**Calculated band gaps of crystals that contain oxygen**

This table lists the band gaps of 17 crystals that contain oxygen, which I calculated with LDA (VWN) in FLEUR MaX-R8.1. All structures come from an earlier relaxation with r2SCAN, and I used them as they were. Unlike the other columns, the mean atomic mass needs no calculation beyond the formula.

| crystal | band gap (eV) | mean atomic mass (u) |
|---|---|---|
| In2O3 (R3m) | 0.503 | 56 |
| Si2GeSnO8 (Immm) | 2.526 | 31 |
| HfSnO4 (R-3m) | 2.280 | 60 |
| PdO (P4_2/mmc) | 0.000 | 61 |
| LaYMgO4 (I4mm) | 2.669 | 45 |
| BaGeO3 (cubic perovskite) | 0.000 | 52 |
| LuOF (R-3m) | 4.915 | 70 |
| SrRu2O6 (P-31m) | 0.000 | 43 |
| MgZnO2 (Pna2_1) | 2.123 | 30 |
| HfTiO4 (I4_1md) | 2.321 | 48 |
| MgZnO2 (Pmmn) | 2.402 | 30 |
| MgZn2O3 (P3m1) | 1.251 | 34 |
| Cs2O (R-3m) | 0.792 | 94 |
| Nb2O5 (I4/mmm) | 0.969 | 38 |
| Li2NbBiO6 (P4/m) | 0.000 | 41 |
| MgSnO3 (R-3) | 2.776 | 38 |
| BaCaTi2O6 (P4mm) | 1.694 | 37 |

Knowing the band gap of a crystal in this table tells little about its mean atomic mass.